For 8 films with (110) faces, the density of states near the Fermi level and work function were calculated with PBEsol, using VASP, and are listed in the table. These calculations start from structures that had already been relaxed with PBE.

\begin{tabular}{lrrrr}
\hline
crystal & crystal structure & film & DOS within 0.2 eV of the Fermi level (states/eV per atom) & work function (eV) \\
\hline
ZnNi(110) & P4/mmm & 11.5 Å & 0.415 & 4.597 \\
TaMo(110) & – & 9 Å, Ta at the surface & 0.679 & 4.868 \\
FeCo(110) & CsCl type & 10.0 Å & 0.686 & 4.931 \\
TiC(110) & rock salt & 19.9 Å & 0.266 & 3.999 \\
CoSi2(110) & fluorite & 9.5 Å & 0.553 & 4.914 \\
GaCo(110) & CsCl type & 8.2 Å & 0.814 & 4.936 \\
Zn2NiCu(110) & P4/mmm & 7.7 Å & 0.409 & 4.582 \\
TiTaSi4(110) & F222 & 8.3 Å & 0.574 & 4.283 \\
\hline
\end{tabular}

The work function is largest for GaCo(110) and smallest for TiC(110), with values of 4.936 eV and 3.999 eV. On the whole, the density of states near the Fermi level and the work function rise together: a higher density of states near the Fermi level mostly goes with a larger work function.

The trend does not hold for TiTaSi4(110) and ZnNi(110). Although TiTaSi4(110) has a higher density of states near the Fermi level (0.574 states/eV per atom versus 0.415 states/eV per atom), its work function is smaller, at 4.283 eV compared with 4.597 eV. The mean work function is 4.927 eV among the 3 crystals that contain cobalt and 4.466 eV among those that do not.